## Calculated density of states near the Fermi level and maximum atomic spin moment of point defects in crystals that contain cobalt

The following table holds 10 point defects in crystals that contain cobalt. For each of them the density of states near the Fermi level and maximum atomic spin moment were calculated with r2SCAN, and the program used was VASP 6.6.1.

```
crystal     crystal structure                                    defect  DOS within 0.4 eV of the Fermi level (states/eV per atom)  max. spin moment of an atom (μB)
Co2B                   I4/mcm                                   12.5% P                                                       0.71                             1.425
Co3Mo                P6_3/mmc                 W-doped, cell of 24 atoms                                                       0.69                             0.814
MnCo2Ge               Heusler                Al-doped, cell of 32 atoms                                                       0.41                             3.231
FeCoB2                   Amm2                Mn-doped, cell of 24 atoms                                                       0.54                             2.478
Co                        fcc  far pair of Pb dopants, cell of 27 atoms                                                       0.86                             1.929
Co3W                 P6_3/mmc                Ti-doped, cell of 24 atoms                                                       0.59                             0.685
SrCo2As2               I4/mmm                                    25% Si                                                       0.52                             0.755
MnFeCo3Ni3               P4mm                                  16.7% Pd                                                       0.73                             3.548
NbCo4Mo                 F-43m                                    25% Fe                                                       1.00                             2.738
TaCo2             cubic Laves                Mo-doped, cell of 24 atoms                                                       1.05                             1.542
```

If we sort the crystals by density of states near the Fermi level, their maximum atomic spin moment follows no clear pattern. The density of states near the Fermi level ranges from 0.41 states/eV per atom for Al-doped MnCo2Ge up to 1.05 states/eV per atom for Mo-doped TaCo2.